**Distance to the site's neighbours, change in volume per atom and substitution energy for a set of point defects in crystals that contain indium**

The table below lists the distance to the site's neighbours, change in volume per atom and substitution energy of 8 point defects in crystals that contain indium, calculated with PET-MAD-S 1.6 in UPET 0.3.1.

```
crystal,crystal structure,defect,mean distance to neighbours (Å),change in volume (%),substitution energy (eV)
Ti2InN,P6_3/mmc,"Zn-doped, cell of 32 atoms",3.00,-1.36,0.042
Ga3InSb4,P-43m,"Cd-doped, cell of 32 atoms",2.78,0.83,0.325
AlGa2In2As5,R3m,"Sn-doped, cell of 30 atoms",2.59,0.27,0.584
In2AsP,Cm,"Ge-doped, cell of 24 atoms",2.58,1.05,1.399
GaInAs2,P3m1,"Ge-doped, −1.5% biaxial strain in the (0001) plane, cell of 36 atoms",2.50,0.12,0.950
YSc2InN4,I-4m2,"Sn-doped, cell of 32 atoms",2.30,-0.11,0.377
GaIn3N4,P-43m,"Hf-doped, cell of 32 atoms",2.08,-0.31,-3.800
GaInN2,Cm,"Si-doped, cell of 36 atoms",1.81,-1.17,-1.353
```

Taken as a whole, the table shows a tendency for the substitution energy to be higher in crystals whose change in volume per atom is larger. Not every pair follows the pattern. For Cd-doped Ga3InSb4 and Ge-doped GaInAs2, the changes in volume per atom are 0.83 % and 0.12 %, so Cd-doped Ga3InSb4 has the larger change in volume per atom, yet the substitution energies are 0.325 eV and 0.950 eV, and the substitution energy of Cd-doped Ga3InSb4 is the lower one. The substitution energy is highest for Ge-doped In2AsP and lowest for Hf-doped GaIn3N4, with values of 1.399 eV and -3.800 eV. Among the 4 crystals that contain nitrogen, the substitution energy averages -1.183 eV, while the others average 0.815 eV. Each defect is taken as neutral, and its energy is computed for atoms exchanged with the pure elements.